Mean nearest-neighbour distance and band gap of films that contain mercury from calculation

The table below lists 15 films that contain mercury together with their mean nearest-neighbour distance and band gap, all of which were calculated with PBEsol in VASP.

```
crystal            crystal structure                     film  mean nearest-neighbour distance (Å)  band gap (eV)
La3Cd4Hg2(11-20)                   –   8 Å, Cd at the surface                               3.0311            0.0
CdHgPt2Pb2(110)                    –   9 Å, Hg at the surface                               2.7678            0.0
Ti6Zn2HgSn3(110)                   –   7 Å, Zn at the surface                               2.7831            0.0
Hg2TeSe(11-20)                   R3m                   11.2 Å                               2.6622            0.3
Na4HgP2(11-20)                  R-3m                   12.4 Å                               2.6410            0.6
Hg5Se4S(11-20)                   R3m                    6.5 Å                               2.5757            0.7
Hg2SeS(11-20)                   P3m1                    8.5 Å                               2.5156            0.9
HgPb3Te3Se(010)                 Amm2                   12.1 Å                               2.8454            0.9
ZnHgSe2(11-20)                  P3m1                    8.3 Å                               2.4559            1.2
Cd2HgTeS2(11-20)                P3m1                    6.4 Å                               2.5353            1.3
CdHgS2(11-20)                    R3m                    6.2 Å                               2.4760            1.3
Cd2Hg3Te4Se(100)                Imm2                    4.6 Å                               2.6868            1.5
Mg3Hg2SeS4(11-20)                R3m                    8.2 Å                               2.4365            1.6
Mg2Cd2HgS5(11-20)                R3m                    6.1 Å                               2.4347            1.9
Mg2HgSi3N6(110)                    –  10 Å, Hg at the surface                               1.7887            2.1
```

La3Cd4Hg2(11-20) stands out with a mean nearest-neighbour distance of 3.0311 Å, the largest in the table, while the mean nearest-neighbour distance of Mg2HgSi3N6(110), at 1.7887 Å, is the smallest. A general trend links the two properties, in that a larger band gap usually comes with a smaller mean nearest-neighbour distance. A counterexample is provided by Cd2Hg3Te4Se(100), whose band gap of 1.5 eV is larger than the 0.9 eV of Hg2SeS(11-20), while its mean nearest-neighbour distance (2.6868 Å) is nevertheless larger than the 2.5156 Å of Hg2SeS(11-20).